For 14 crystals that contain sulfur, the volume per atom and band gap were calculated with PBEsol+D3(BJ) using the unnamed code, and the results are given in the table. Unlike the other quantities, the mean atomic mass was not calculated but derived from the formula.

```
crystal	structure	volume per atom (Å³)	band gap (eV)	mean atomic mass (u)
SO2	Aea2	16.9	2.424	21.35
AlGaAg2S4	I-4	20.2	1.472	55.09
AlAuS2	P6_3/mmc	18.4	1.266	72.02
AlCuS2	P6_3/mmc	17.6	1.177	38.66
AgGaS2	I-42d	20.3	1.026	60.43
WS2	R3m	16.4	0.664	82.65
W2SeS3	C2/m	17.1	0.612	90.47
WMoS4	P-6m2	16.4	0.572	68.01
Sb2Te2S	R3m	27.0	0.216	106.16
Hg2TeS	P-4m2	28.7	0.000	140.21
In2CS	P3m1	20.0	0.000	68.43
HgS	zinc blende	24.6	0.000	116.33
Hg4TeS3	P-43m	26.6	0.000	128.27
Hg4Te3S	P-43m	30.9	0.000	152.15
```

Averaged over the 4 crystals that contain tellurium, the volume per atom is 28.3 Å³. For the other crystals, the average is 18.8 Å³. Crystals with a higher mean atomic mass tend to have a larger volume per atom as well. An exception to this tendency is provided by WS2 and AlGaAg2S4: WS2 has the higher mean atomic mass of the two (82.65 u against 55.09 u), yet its volume per atom (16.4 Å³) is smaller than that of AlGaAg2S4 (20.2 Å³). W2SeS3 and AgGaS2 likewise run counter to the trend, since for W2SeS3 a higher mean atomic mass (90.47 u versus 60.43 u) is accompanied by a smaller volume per atom (17.1 Å³ versus 20.3 Å³).